### Outward shift of the neighbours and maximum gap near the Fermi level across point defects in crystals that contain germanium

The table lists 10 point defects in crystals that contain germanium with their outward shift of the neighbours and maximum gap near the Fermi level. I calculated all values with PBE in Quantum ESPRESSO 7.5.

| crystal | crystal structure | defect | mean outward shift of neighbours (Å) | max. gap near the Fermi level (eV) |
|---|---|---|---|---|
| SiGeO4 | Cmmm | O vacancy (next to 1 Ge and 2 Si), cell of 23 atoms | -0.17 | 3.0 |
| Si3Ge3N8 | R3 | Ge vacancy, cell of 27 atoms | 0.01 | 2.0 |
| Hf2TiGeO8 | Cm | O vacancy (site 3 of 8), cell of 35 atoms | 0.07 | 1.9 |
| Zr3GeO8 | I-42m | Ge-on-Zr antisite (8-fold site), cell of 24 atoms | -0.05 | 1.8 |
| Si5GeN8 | Pm | N vacancy (site 8 of 8), cell of 27 atoms | -0.04 | 1.7 |
| GeSn3O8 | Cmmm | O vacancy (site 3 of 3), cell of 23 atoms | -0.08 | 1.2 |
| SiGe5N8 | Pm | N vacancy (site 1 of 8), cell of 27 atoms | -0.11 | 0.8 |
| TiPtGe | half-Heusler | Pt vacancy, cell of 23 atoms | -0.14 | 0.6 |
| SiGe2 | P3m1 | Ge-on-Si antisite (site 1 of 2), cell of 24 atoms | 0.04 | 0.3 |
| SiGe | zinc blende | Si vacancy, cell of 31 atoms | -0.12 | 0.2 |

The O vacancy in Hf2TiGeO8 has the largest outward shift of the neighbours here (0.07 Å), while the O vacancy in SiGeO4 has the smallest (-0.17 Å). There is no evident trend connecting the outward shift of the neighbours with the maximum gap near the Fermi level in these data.